## Change in volume per atom, maximum gap near the Fermi level, distance to the site's neighbours and substitution energy of silicon-doped crystals that contain nitrogen: calculated values

The table lists the calculated change in volume per atom, maximum gap near the Fermi level, distance to the site's neighbours and substitution energy of 9 silicon-doped crystals that contain nitrogen, obtained at the PBEsol level with VASP 6.6.1.

```
crystal    crystal structure                                                              defect  change in volume (%)  max. gap near the Fermi level (eV)  mean distance to neighbours (Å)  substitution energy (eV)
InAlN2                   R3m                                          Si-doped, cell of 28 atoms                 -3.28                               1.231                             1.77                    -2.557
YScGaN3                 P3m1                                          Si-doped, cell of 24 atoms                 -2.25                               0.350                             2.05                    -0.374
ScGaInN3                P3m1                                          Si-doped, cell of 24 atoms                 -1.14                               1.104                             2.03                     0.174
Al2InN3                 P3m1                                          Si-doped, cell of 36 atoms                 -0.45                               0.339                             1.81                     1.399
Ga3AlN4                   Pm                                          Si-doped, cell of 32 atoms                  0.04                               2.479                             1.78                     0.301
AlGaIn2N4               P3m1                                          Si-doped, cell of 32 atoms                  0.05                               0.375                             1.84                     1.470
AlBN2                   P3m1  Si-doped, −1% biaxial strain in the (0001) plane, cell of 36 atoms                  1.24                               2.858                             1.83                     1.446
SrMg2N2                 P4mm                                          Si-doped, cell of 40 atoms                  3.39                               0.438                             2.74                     2.273
YSc3AlN5                  Cm                                          Si-doped, cell of 30 atoms                  4.70                               0.316                             2.51                     6.995
```

Where the substitution energy was higher, the change in volume per atom was usually larger too. Not every pair followed this tendency. Si-doped Al2InN3 had the higher substitution energy (1.399 eV against 0.301 eV for Si-doped Ga3AlN4), yet its change in volume per atom was smaller: -0.45 % against 0.04 %.

The energies given were for neutral defects, measured against the pure elements as the source and sink of atoms.